Below are density of states near the Fermi level and Fermi velocity of 12 crystals of space group P4/mmm that contain nitrogen, all computed with PBE using GPAW 26.7.0. Relaxation of the structures was done earlier with PBEsol.

| crystal | DOS within 0.2 eV of the Fermi level (states/eV per atom) | mean Fermi velocity (×10⁵ m/s) |
|---|---|---|
| Nb2CN | 0.433 | 7.913 |
| ZrNbN2 | 0.447 | 8.150 |
| Ti2CN | 0.309 | 6.089 |
| NbCrN2 | 0.444 | 6.134 |
| In2SbN | 0.581 | 5.289 |
| TiNbCN | 0.378 | 7.229 |
| Zr2CN | 0.249 | 8.074 |
| Hf2CN | 0.214 | 9.205 |
| ZrGeN2 | 0.387 | 6.933 |
| TiMoN2 | 0.575 | 5.448 |
| CeHfN2 | 0.691 | 4.113 |
| ZrHfN2 | 0.309 | 10.071 |

Broadly, a crystal with a higher density of states near the Fermi level has a lower Fermi velocity. An exception: ZrNbN2 has the higher density of states near the Fermi level (0.447 states/eV per atom against 0.309 states/eV per atom for Ti2CN) but a higher Fermi velocity (8.150 ×10⁵ m/s against 6.089 ×10⁵ m/s). Of all entries, CeHfN2 has the highest density of states near the Fermi level, at 0.691 states/eV per atom, and Hf2CN the lowest, at 0.214 states/eV per atom.